### A comparison of density, band gap, volume per atom and lattice parameter b for crystals of space group Pmm2

In the following table I have gathered the density, band gap, volume per atom and lattice parameter b of 7 crystals of space group Pmm2, which were obtained from rVV10 calculations carried out in the unnamed code. It should be kept in mind that calculations of this kind do not show whether all of these crystals can actually be made, and some of them exist only on paper.

| crystal | density (g/cm³) | band gap (eV) | volume per atom (Å³) | b (Å) |
|---|---|---|---|---|
| BaPbNCl | 5.90 | 0.0 | 27.7 | 5.75 |
| SrPbPBr | 4.09 | 0.2 | 41.2 | 4.96 |
| MgZn2Sn5O8 | 5.23 | 1.4 | 17.4 | 5.56 |
| BaPbPCl | 5.31 | 0.0 | 32.1 | 6.36 |
| BaPbAsCl | 5.68 | 0.0 | 33.2 | 6.53 |
| SrPbPCl | 3.86 | 0.3 | 38.8 | 5.10 |
| Mg2ZnSn5O8 | 5.01 | 1.3 | 17.3 | 5.57 |

There is a tendency in the table for a higher density to go together with a larger lattice parameter b, even if not every crystal fits it. One exception can be seen when comparing BaPbNCl with BaPbPCl. Although BaPbNCl has the higher density (5.90 g/cm³ against 5.31 g/cm³), its lattice parameter b of 5.75 Å is smaller than that of BaPbPCl, which is 6.36 Å.